Films with (110) faces: mean nearest-neighbour distance and surface energy

The following table gathers the mean nearest-neighbour distance and surface energy of 14 films with (110) faces. All values come from calculations with PET-OMat-S, carried out in UPET.

```
crystal        crystal structure    film  mean nearest-neighbour distance (Å)  surface energy (J/m²)
TaC(110)             zinc blende  10.1 Å                               2.0512                   2.02
BeFeNiSi(110)              F-43m   7.6 Å                               2.2940                   2.03
VNiSi(110)          half-Heusler   7.8 Å                               2.3237                   2.03
Ni2SiGe(110)                Pmm2   6.9 Å                               2.3543                   0.79
Fe2CoNi(110)              P4/mmm   8.2 Å                               2.4093                   2.00
AlNi2Sb(110)                Pmm2   9.6 Å                               2.4416                   0.58
TiAlCo2(110)              P4/mmm   6.2 Å                               2.4577                   1.93
TiWSi4(110)                 F222   8.2 Å                               2.4688                   2.35
InAgSe2(110)               I-42d   4.4 Å                               2.5604                   0.22
Fe2PdPt(110)                Pmmm   4.4 Å                               2.5869                   1.63
ZrSiGe(110)                 F222   6.6 Å                               2.6296                   1.72
NbAs2(110)                I4/mmm   7.2 Å                               2.6559                   0.72
NaCl(110)              rock salt  18.1 Å                               2.7947                   0.32
TaTe4(110)                P4/mcc  18.4 Å                               2.8693                   0.14
```

In the table, TiWSi4(110) has the highest surface energy and TaTe4(110) the lowest, with values of 2.35 J/m² and 0.14 J/m² respectively. The table suggests that the mean nearest-neighbour distance generally runs against the surface energy: crystals whose surface energy is higher mostly have a mean nearest-neighbour distance that is smaller. TiWSi4(110) is one case that doesn't fit. Its surface energy of 2.35 J/m² is higher than the 0.79 J/m² of Ni2SiGe(110). Its mean nearest-neighbour distance of 2.4688 Å is larger than the 2.3543 Å of Ni2SiGe(110). The 5 crystals that contain silicon have a mean surface energy of 1.78 J/m², while the remaining ones average 1.06 J/m².